Table of Poisson's ratio, density and longitudinal speed of sound for crystals of space group C2

Listed below are 8 crystals of space group C2 and their Poisson's ratio, density and longitudinal speed of sound, each computed in MACE with MACE-MPA-0+D3(BJ).

```
crystal,Poisson's ratio,density (g/cm³),longitudinal speed of sound (km/s)
Mg2Zn3HgO6,0.3700,5.8,5.237
ZnCdP2O7,0.3337,4.5,6.253
AlGaCu2Te2Se2,0.3333,5.5,4.063
LaYTa2O8,0.3037,7.6,5.581
Hg3SeS2,0.2763,8.3,2.296
Na2BiSbO4,0.2600,6.1,3.730
YScN2,0.1954,5.2,8.697
Al3As2PO12,0.1623,3.1,4.803
```

For the crystals listed here, the density and the Poisson's ratio appear to be unrelated. Of the crystals listed, Mg2Zn3HgO6 has the highest Poisson's ratio, 0.3700, and Al3As2PO12 has the lowest Poisson's ratio, 0.1623.